The calculations used PBEsol as implemented in VASP. They were carried out for 14 crystals that contain hafnium. The table gives the resulting densities of states near the Fermi level. Before these calculations, all structures were relaxed with PBE. The mean atomic mass depends only on the formula. It is not an output of the calculations.

\begin{tabular}{lrrr}
\hline
crystal & structure & DOS within 0.2 eV of the Fermi level (states/eV per atom) & mean atomic mass (u) \\
\hline
HfPdBi & I4mm & 0.482 & 164.63 \\
ZrHf3As3C & Amm2 & 0.379 & 107.93 \\
Hf2Ge2TeO & P4mm & 0.155 & 107.64 \\
HfTaSi2 & Cmmm & 0.497 & 103.90 \\
HfTaSiC & R3m & 0.617 & 99.88 \\
Hf2TaC3 & I4/mmm & 0.223 & 95.66 \\
ZrHf3P3C & Amm2 & 0.342 & 91.45 \\
HfTiSi2 & P2\_1/m & 0.285 & 70.63 \\
HfNb2N3 & P-3m1 & 0.452 & 67.72 \\
HfTiN2 & Pmmn & 0.374 & 63.59 \\
ZrHfTaO6 & P3m1 & 0.684 & 60.74 \\
HfV3Si4 & Pmm2 & 0.623 & 55.46 \\
KHf2TiO6 & Fm-3m & 0.411 & 53.99 \\
BaHfTi2O6 & P4/mmm & 0.472 & 50.75 \\
\hline
\end{tabular}

The density of states near the Fermi level ranges from 0.155 states/eV per atom for Hf2Ge2TeO to 0.684 states/eV per atom for ZrHfTaO6. The densities of states near the Fermi level and the mean atomic masses of these crystals appear unrelated.